Crystals of space group Pmmn compared by formation energy and Young's modulus

For 17 crystals of space group Pmmn we computed the formation energy and Young's modulus at the MACE-MPA-0 level in MACE 0.3.16. The results are given in the following table.

| crystal | formation energy (eV/atom) | Young's modulus (GPa) |
|---|---|---|
| Au3Pd3Ir4 | 0.29 | 174.2 |
| Ru3Sb | 0.13 | 187.3 |
| CoNiIr2Ru4 | 0.07 | 450.6 |
| CrNi3 | -0.01 | 258.9 |
| AuPd3Pt | -0.04 | 133.5 |
| NiPtGe | -0.28 | 136.9 |
| HfNb3Ge4 | -0.29 | 132.0 |
| NbNi2Ge | -0.35 | 165.9 |
| Ni3Si2Ge | -0.35 | 165.8 |
| Pb2SeS | -0.56 | 57.8 |
| HfNb3C4 | -0.59 | 370.1 |
| RbNaO2 | -1.11 | 34.3 |
| TiAlN2 | -1.43 | 393.5 |
| HfNbN2 | -1.46 | 423.4 |
| Zr2HfN3 | -1.77 | 329.4 |
| SiGe2SnO8 | -1.98 | 311.3 |
| Gd4BiSbO4 | -2.76 | 85.3 |

- The highest formation energy in the table belongs to Au3Pd3Ir4 (0.29 eV/atom), and the lowest to Gd4BiSbO4 (-2.76 eV/atom).
- For this set of crystals, knowing the Young's modulus tells us little about the formation energy.
- If we take only the 3 crystals that contain oxygen, the mean formation energy is -1.95 eV/atom. For the rest it is -0.47 eV/atom.

These results do not tell us which of the crystals can be made. Some of them exist only on paper.